## Computed band gap, surface energy relative to the bulk and H2 and electron affinity: films with (001) faces that contain germanium

For 6 films with (001) faces that contain germanium, band gap, surface energy relative to the bulk and H2 and electron affinity were calculated with PBE in VASP and are tabulated below.

<table>
<tr><th>crystal</th><th>crystal structure</th><th>film</th><th>band gap (eV)</th><th>surface energy against bulk and H2 (J/m²)</th><th>electron affinity (eV)</th></tr>
<tr><td>SiGe(001)</td><td>Pnma</td><td>3.4 Å, H-capped</td><td>1.43</td><td>0.173</td><td>3.4</td></tr>
<tr><td>Si3Ge(001)</td><td>C2/m</td><td>13.4 Å, H-capped</td><td>1.00</td><td>0.463</td><td>3.7</td></tr>
<tr><td>Ge(001)</td><td>P4_32_12</td><td>5.3 Å, H-capped</td><td>1.76</td><td>0.418</td><td>3.4</td></tr>
<tr><td>Si2Ge(001)</td><td>C2/c</td><td>9.7 Å, H-capped</td><td>0.83</td><td>0.146</td><td>3.7</td></tr>
<tr><td>SiGe2(001)</td><td>Cmcm</td><td>16.4 Å, H-capped</td><td>0.27</td><td>0.227</td><td>4.0</td></tr>
<tr><td>SiGe2Sn(001)</td><td>C2/m</td><td>14.2 Å, H-capped</td><td>0.42</td><td>0.482</td><td>4.1</td></tr>
</table>

A larger electron affinity mostly goes with a smaller band gap. One case against the tendency is SiGe2Sn(001) versus SiGe2(001): electron affinity 4.1 eV against 4.0 eV, but band gap 0.42 eV against 0.27 eV, so the band gap of SiGe2Sn(001) is larger.